The table gives the distance to the site's neighbours, change in volume per atom and substitution energy of 9 chlorine-doped crystals, all of which I computed at the PET-OMat-S level using UPET.

<table>
<tr><th>crystal</th><th>crystal structure</th><th>defect</th><th>mean distance to neighbours (Å)</th><th>change in volume (%)</th><th>substitution energy (eV)</th></tr>
<tr><td>Hf2TiCN2</td><td>P3m1</td><td>Cl-doped, cell of 24 atoms</td><td>2.4739</td><td>3.53</td><td>1.976</td></tr>
<tr><td>PbSnS2</td><td>Pmmm</td><td>Cl-doped, cell of 24 atoms</td><td>3.1262</td><td>2.40</td><td>-0.511</td></tr>
<tr><td>WB2</td><td>P6_3/mmc</td><td>Cl-doped, cell of 48 atoms</td><td>2.2787</td><td>2.18</td><td>5.873</td></tr>
<tr><td>Cd5Te2SeS2</td><td>R3m</td><td>Cl-doped, cell of 30 atoms</td><td>2.9638</td><td>2.05</td><td>-0.271</td></tr>
<tr><td>Zn3Cd3Se2S4</td><td>P3m1</td><td>Cl-doped, cell of 36 atoms</td><td>2.7613</td><td>1.25</td><td>0.176</td></tr>
<tr><td>AgSbTeSe</td><td>P3m1</td><td>Cl-doped, −2% biaxial strain in the (0001) plane, cell of 36 atoms</td><td>3.1110</td><td>0.94</td><td>-0.580</td></tr>
<tr><td>PdS2</td><td>Pa-3</td><td>Cl-doped, cell of 24 atoms</td><td>2.5273</td><td>0.61</td><td>0.402</td></tr>
<tr><td>CaS</td><td>R-3m</td><td>Cl-doped, +1.2% biaxial strain in the (111) plane, cell of 32 atoms</td><td>2.9680</td><td>-0.14</td><td>0.193</td></tr>
<tr><td>CdCu2SnTe2Se2</td><td>Fmm2</td><td>Cl-doped, cell of 32 atoms</td><td>2.7000</td><td>-1.07</td><td>-0.730</td></tr>
</table>

In general, the substitution energy is lower where the distance to the site's neighbours is larger, although the trend is not strict. An exception is found for Cl-doped CaS and Cl-doped CdCu2SnTe2Se2: the distance to the site's neighbours of Cl-doped CaS is larger (2.9680 Å against 2.7000 Å), yet its substitution energy is higher (0.193 eV against -0.730 eV). The 4 crystals that contain selenium have a mean substitution energy of -0.351 eV, against 1.587 eV for the rest. Of all entries, Cl-doped WB2 has the highest substitution energy (5.873 eV) and Cl-doped CdCu2SnTe2Se2 the lowest (-0.730 eV).

Defect energies are given for neutral defects, with atoms exchanged with the pure elements.